**Calculated densities of states near the Fermi level of crystals of space group P-6m2 that contain nitrogen**

Calculated values of densities of states near the Fermi level follow for 9 crystals of space group P-6m2 that contain nitrogen. Method: PBE. Program: GPAW 26.7.0. Unlike the other columns, mean atomic mass follows from the formula alone.

| crystal | DOS within 0.2 eV of the Fermi level (states/eV per atom) | mean atomic mass (u) |
|---|---|---|
| Nb3VC2N2 | 0.5 | 48 |
| CdSiN2 | 0.4 | 42 |
| TiWN2 | 0.2 | 65 |
| WMoN2 | 0.4 | 77 |
| Nb4WC2N3 | 0.4 | 62 |
| Nb4VC2N3 | 0.5 | 49 |
| TaNb4N5 | 0.1 | 62 |
| ScV2BrN2 | 0.8 | 42 |
| ScV2N2Cl | 0.7 | 35 |

The density of states near the Fermi level ranges from 0.1 states/eV per atom for TaNb4N5 to 0.8 states/eV per atom for ScV2BrN2. Broadly, as the density of states near the Fermi level rises here, the mean atomic mass falls.

One exception: WMoN2 has a higher density of states near the Fermi level than TaNb4N5, 0.4 states/eV per atom against 0.1 states/eV per atom, but a higher mean atomic mass, 77 u against 62 u. Nb4VC2N3 is another exception. It has the higher density of states near the Fermi level (0.5 states/eV per atom against 0.4 states/eV per atom for CdSiN2), yet its mean atomic mass is higher, at 49 u against 42 u.